### Strontium-doped crystals: substitution energy, change in volume per atom and maximum gap near the Fermi level

The table below gives the substitution energy, change in volume per atom and maximum gap near the Fermi level of 12 strontium-doped crystals, calculated with r2SCAN in the unnamed plane-wave code.

| crystal | crystal structure | defect | substitution energy (eV) | change in volume (%) | max. gap near the Fermi level (eV) |
|---|---|---|---|---|---|
| BaCaTi2O6 | Amm2 | Sr-doped, cell of 40 atoms | -0.22 | -2.1 | 2.6 |
| Ba3MoO6 | C2/m | Sr-doped, cell of 40 atoms | -0.75 | -1.7 | 2.4 |
| KNbO3 | Amm2 | Sr-doped, cell of 30 atoms | -2.32 | -1.5 | 2.1 |
| BaSb2O6 | P-31m | Sr-doped, cell of 54 atoms | 0.13 | -1.3 | 3.8 |
| BaCuSi2P3 | P2_1/m | Sr-doped, cell of 42 atoms | 0.43 | -1.1 | 0.8 |
| BaYAgTe3 | Cmcm | Sr-doped, cell of 36 atoms | 0.48 | -0.8 | 1.1 |
| Ca2NbBiO6 | Amm2 | Sr-doped, cell of 40 atoms | -0.03 | 0.4 | 3.5 |
| Y3Sc2InN6 | P3m1 | Sr-doped, cell of 36 atoms | 3.74 | 1.2 | 1.0 |
| LaYO3 | R32 | Sr-doped, cell of 30 atoms | 4.40 | 1.7 | 4.4 |
| K2Na3Br5 | I4/mmm | Sr-doped, cell of 50 atoms | 0.99 | 1.7 | 4.6 |
| YTaO4 | P2/c | Sr-doped, cell of 24 atoms | 4.88 | 3.3 | 4.6 |
| PbTiO3 | P4mm | Sr-doped, cell of 40 atoms | 5.89 | 6.5 | 2.3 |

If we sort the table by change in volume per atom, Sr-doped PbTiO3 comes out on top with 6.5 % and Sr-doped BaCaTi2O6 at the bottom with -2.1 %. In most cases, going to a crystal with a higher substitution energy also brings a larger change in volume per atom.

The tendency does not hold everywhere. Take Sr-doped BaCaTi2O6 and Sr-doped KNbO3: Sr-doped BaCaTi2O6 has the higher substitution energy, -0.22 eV against -2.32 eV, but its change in volume per atom of -2.1 % is smaller than the -1.5 % of Sr-doped KNbO3. Another pair that goes against the trend is Sr-doped BaCuSi2P3 and Sr-doped Ca2NbBiO6. The substitution energy of Sr-doped BaCuSi2P3 is higher, 0.43 eV versus -0.03 eV, but its change in volume per atom of -1.1 % is smaller than the 0.4 % of Sr-doped Ca2NbBiO6.

For the defects, two conventions apply: they are neutral, and their energies are for exchange of atoms with the pure elements.